**Surface energy and mean nearest-neighbour distance for a set of films with (10-10) faces that contain silicon**

This entry collects 20 films with (10-10) faces that contain silicon. For each one, the surface energy and mean nearest-neighbour distance were calculated with PET-OMat-S, and the runs were done in UPET 0.3.1.

<table>
<tr><th>crystal</th><th>crystal structure</th><th>film</th><th>surface energy (J/m²)</th><th>mean nearest-neighbour distance (Å)</th></tr>
<tr><td>MgSiP2(10-10)</td><td>R-3m</td><td>7.1 Å</td><td>0.83</td><td>2.39</td></tr>
<tr><td>ZrSiC2(10-10)</td><td>P6_3mc</td><td>5.7 Å</td><td>1.02</td><td>1.91</td></tr>
<tr><td>SiGe5C6(10-10)</td><td>P31m</td><td>4.8 Å</td><td>1.13</td><td>1.70</td></tr>
<tr><td>Si2C(10-10)</td><td>P-3m1</td><td>11.1 Å</td><td>1.28</td><td>1.90</td></tr>
<tr><td>Ni2RuSi6(10-10)</td><td>P-3m1</td><td>13.3 Å</td><td>1.29</td><td>2.34</td></tr>
<tr><td>HfSi(10-10)</td><td>NiAs type</td><td>6.5 Å</td><td>1.30</td><td>2.67</td></tr>
<tr><td>Mg2PtSi(10-10)</td><td>P6_3/mmc</td><td>7.4 Å</td><td>1.32</td><td>2.57</td></tr>
<tr><td>CoNi2Si6(10-10)</td><td>P-3m1</td><td>9.9 Å</td><td>1.47</td><td>2.29</td></tr>
<tr><td>Co2PtSi6(10-10)</td><td>P-3m1</td><td>13.2 Å</td><td>1.50</td><td>2.31</td></tr>
<tr><td>PdPtSi(10-10)</td><td>P-62m</td><td>5.6 Å</td><td>1.52</td><td>2.41</td></tr>
<tr><td>TiSiC2(10-10)</td><td>P6_3mc</td><td>8.3 Å</td><td>1.55</td><td>1.88</td></tr>
<tr><td>CaNi2Si(10-10)</td><td>P6_3/mmc</td><td>6.8 Å</td><td>1.59</td><td>2.44</td></tr>
<tr><td>AlIr2Si2(10-10)</td><td>P-3m1</td><td>7.1 Å</td><td>1.64</td><td>2.39</td></tr>
<tr><td>FeCo2Si6(10-10)</td><td>P-3m1</td><td>9.8 Å</td><td>1.69</td><td>2.29</td></tr>
<tr><td>Co2NiSi6(10-10)</td><td>P-3m1</td><td>9.8 Å</td><td>1.73</td><td>2.30</td></tr>
<tr><td>Zr3Ti3SiGe2(10-10)</td><td>P-62m</td><td>6.1 Å</td><td>1.92</td><td>2.65</td></tr>
<tr><td>NiRuSi(10-10)</td><td>P-62m</td><td>11.5 Å</td><td>2.06</td><td>2.39</td></tr>
<tr><td>Ta2V3Si(10-10)</td><td>P6_3/mmc</td><td>12.7 Å</td><td>2.60</td><td>2.55</td></tr>
<tr><td>TiReSi(10-10)</td><td>P-62m</td><td>13.7 Å</td><td>2.65</td><td>2.50</td></tr>
<tr><td>MgSiN2(10-10)</td><td>R-3m</td><td>5.7 Å</td><td>3.20</td><td>1.89</td></tr>
</table>

If you sort the entries by mean nearest-neighbour distance, the surface energy does not follow any clear pattern.